For 11 crystals that contain tin, we calculated the formation energy, density of states near the Fermi level and volume per atom using r2SCAN as implemented in the unnamed plane-wave code, and the results are collected here.

| crystal | formation energy (eV/atom) | DOS within 0.2 eV of the Fermi level (states/eV per atom) | volume per atom (Å³) |
|---|---|---|---|
| SrTa2SnO6 (P4/mmm) | -2.588 | 0.391 | 13.2 |
| Cr3Fe3Sn2 (P-6m2) | 0.317 | 0.452 | 14.2 |
| ZrNi2Sn (P6_3/mmc) | -0.530 | 0.654 | 15.8 |
| Cu3Ag3Sn2 (Pmm2) | 0.099 | 0.251 | 16.6 |
| Ni3Sn4 (C2/m) | -0.174 | 0.391 | 17.7 |
| Ta2Ge2SnC (I-4m2) | 0.240 | 0.570 | 21.5 |
| Ag3Sn4 (Amm2) | 0.167 | 0.337 | 23.0 |
| Si2GeSn (P-6m2) | 0.133 | 0.105 | 24.1 |
| InSn (CsCl type) | 0.143 | 0.524 | 27.0 |
| SnPb (CsCl type) | 0.163 | 0.602 | 29.3 |
| ZnSnPb2Te4 (P2/m) | -0.339 | 0.117 | 31.2 |

In this set, the volume per atom spans 13.2 Å³ (SrTa2SnO6) to 31.2 Å³ (ZnSnPb2Te4). The density of states near the Fermi level does not follow the volume per atom in any obvious way here.